**Crystals of three elements: elastic constant C33, elastic constant C44, estimated Vickers hardness and elastic constant C13**

For 12 crystals of three elements, the elastic constant C33, elastic constant C44, estimated Vickers hardness and elastic constant C13 given here were calculated with SevenNet-l3i5, using SevenNet.

```
crystal	structure	C33 (GPa)	C44 (GPa)	estimated Vickers hardness (GPa)	C13 (GPa)
GaInSb2	P-4m2	46	17	2.24	24.4
In5As4P	R3m	89	21	3.52	30.9
Ga5InAs6	P31m	102	24	4.19	31.0
In6As5P	P3m1	88	21	3.47	31.1
Ga6As5P	P3m1	116	27	4.68	35.6
Si5Ge6Sn	P3m1	121	25	4.50	41.8
Ga4InAs5	I-4m2	83	34	4.23	43.1
InBSb2	R3m	100	16	2.17	49.4
Si2Sn3C	I-4m2	106	33	3.78	52.7
AlGa2P3	I-4m2	113	53	6.05	60.8
GaAlP2	P-4m2	115	54	6.14	62.5
Si4SnC5	I-4	287	176	18.58	143.0
```

Crystals with a higher estimated Vickers hardness tend, on the whole, to have a higher elastic constant C44 as well. One departure from this pattern concerns Ga6As5P and Ga4InAs5. The estimated Vickers hardness of Ga6As5P is higher (4.68 GPa against 4.23 GPa), while its elastic constant C44 is lower (27 GPa against 34 GPa). Of the crystals listed, 3 contain silicon. Their estimated Vickers hardness averages 8.95 GPa, while the remaining crystals average 4.08 GPa.